Results for films with (11-20) faces: electron affinity and band gap

For 7 films with (11-20) faces, the electron affinity and band gap were calculated with PBE+D3 using VASP, and the table gives the results. All calculations use structures previously relaxed with LDA.

| crystal | crystal structure | film | electron affinity (eV) | band gap (eV) |
|---|---|---|---|---|
| Li3Sb(11-20) | P6_3/mmc | 4.6 Å | 2.57 | 0.85 |
| CsICl2(11-20) | R-3m | 6.0 Å | 3.64 | 2.33 |
| CdHgSeS(11-20) | R3m | 4.2 Å | 3.94 | 1.56 |
| MgHgSe2(11-20) | P3m1 | 8.5 Å | 4.22 | 1.54 |
| Hg2TeS(11-20) | R3m | 6.5 Å | 4.27 | 0.82 |
| Ge3C(11-20) | P3m1 | 8.9 Å | 4.32 | 0.25 |
| ZnCdO2(11-20) | R3m | 10.0 Å | 4.85 | 0.71 |

- As the band gap increases, the electron affinity mostly decreases.
- Compare CdHgSeS(11-20) with Li3Sb(11-20): the band gap is 1.56 eV against 0.85 eV, while the electron affinity is 3.94 eV against 2.57 eV, so CdHgSeS(11-20) has the larger electron affinity despite the larger band gap.
- At 4.85 eV, the electron affinity of ZnCdO2(11-20) is the largest in the set, and at 2.57 eV, that of Li3Sb(11-20) is the smallest.